For 7 crystals of space group R3m I calculated the densities of states near the Fermi level with r2SCAN+D4 in VASP 6.6.1. The results are in the table that follows. All structures used here had already been relaxed with PBE. Mean atomic mass is fixed by the formula, so it is not a result of these calculations.

```json
[
  {"crystal": "GaInCuO4", "mean atomic mass (u)": 44.6, "DOS within 0.2 eV of the Fermi level (states/eV per atom)": 0.17},
  {"crystal": "InAuSeS", "mean atomic mass (u)": 105.7, "DOS within 0.2 eV of the Fermi level (states/eV per atom)": 0.44},
  {"crystal": "GaCuO2", "mean atomic mass (u)": 41.3, "DOS within 0.2 eV of the Fermi level (states/eV per atom)": 0.36},
  {"crystal": "Hg2BiCl", "mean atomic mass (u)": 161.4, "DOS within 0.2 eV of the Fermi level (states/eV per atom)": 0.19},
  {"crystal": "SrAg4TeC", "mean atomic mass (u)": 94.1, "DOS within 0.2 eV of the Fermi level (states/eV per atom)": 0.24},
  {"crystal": "GaIn4As2N3", "mean atomic mass (u)": 72.1, "DOS within 0.2 eV of the Fermi level (states/eV per atom)": 0.15},
  {"crystal": "Cd2BiCl", "mean atomic mass (u)": 117.3, "DOS within 0.2 eV of the Fermi level (states/eV per atom)": 0.19}
]
```

Density of states near the Fermi level and mean atomic mass do not appear to be related in any obvious way here. I find the highest density of states near the Fermi level for InAuSeS, 0.44 states/eV per atom, and the lowest density of states near the Fermi level for GaIn4As2N3, 0.15 states/eV per atom.

These results say nothing about whether each crystal can be made. Some of the listed ones exist only on paper.